Here 10 films with (10-10) faces appear with their ionisation energy, minimum direct gap and electron affinity, each computed with PBEsol using GPAW 26.7.0. The calculations start from structures already relaxed with r2SCAN.

| crystal | crystal structure | film | ionisation energy (eV) | minimum direct gap (eV) | electron affinity (eV) |
|---|---|---|---|---|---|
| CsCdBr3(10-10) | P6_3/mmc | 6.6 Å | 5.8 | 3.19 | 2.598 |
| SiC(10-10) | wurtzite | 10.7 Å, H-capped | 4.8 | 2.96 | 2.077 |
| MgCd5SeS5(10-10) | P31m | 6.2 Å | 6.2 | 2.15 | 4.031 |
| ZnSe(10-10) | wurtzite | 13.8 Å | 5.7 | 1.60 | 4.103 |
| HgSe(10-10) | P3_121 | 9.8 Å | 5.8 | 1.26 | 4.593 |
| ZnO(10-10) | wurtzite | 8.5 Å | 5.8 | 0.99 | 4.837 |
| ZnHgS2(10-10) | P6_3mc | 6.8 Å | 5.6 | 0.98 | 4.653 |
| Cd3TeSe2(10-10) | P6_3mc | 11.4 Å | 5.4 | 0.91 | 4.472 |
| KAlMo2O8(10-10) | P-3m1 | 9.7 Å | 6.4 | 0.63 | 5.878 |
| KBiS2(10-10) | R-3m | 7.2 Å | 4.4 | 0.16 | 4.240 |

The electron affinity ranges from 2.077 eV for SiC(10-10) to 5.878 eV for KAlMo2O8(10-10). In most pairs of crystals, the one with the larger electron affinity has the smaller minimum direct gap. Compare ZnO(10-10) with KBiS2(10-10): ZnO(10-10) has the larger electron affinity (4.837 eV versus 4.240 eV) but the larger minimum direct gap (0.99 eV versus 0.16 eV).